**Crystals of space group P-3m1 that contain selenium: band gaps**

The table lists the band gaps of 13 crystals of space group P-3m1 that contain selenium. The values were calculated with LDA in GPAW 26.7.0. Before the calculations, all structures were relaxed with r2SCAN. The mean atomic mass is not a calculated result. It follows from the chemical formula.

```
crystal      band gap (eV)  mean atomic mass (u)
K3NaSe2O8             3.83                  30.4
Sr2CaSe3              2.02                  75.4
Pb6Te5Se              0.58                 163.3
Pb3Te2Se              0.52                 159.3
Hf2SeN2               0.48                  92.8
Ge3Te2Se              0.34                  92.0
SnPb2Te2Se            0.27                 144.5
Ge2SnTe2Se            0.00                  99.7
Ba3CaRu2Se9           0.00                  91.0
SnPb2Se3              0.00                 128.3
MgZn2Se3              0.00                  65.3
ScGa2InSe6            0.00                  77.3
GaAuSe2               0.00                 106.2
```

In this table, the mean atomic mass and the band gap show no clear relation.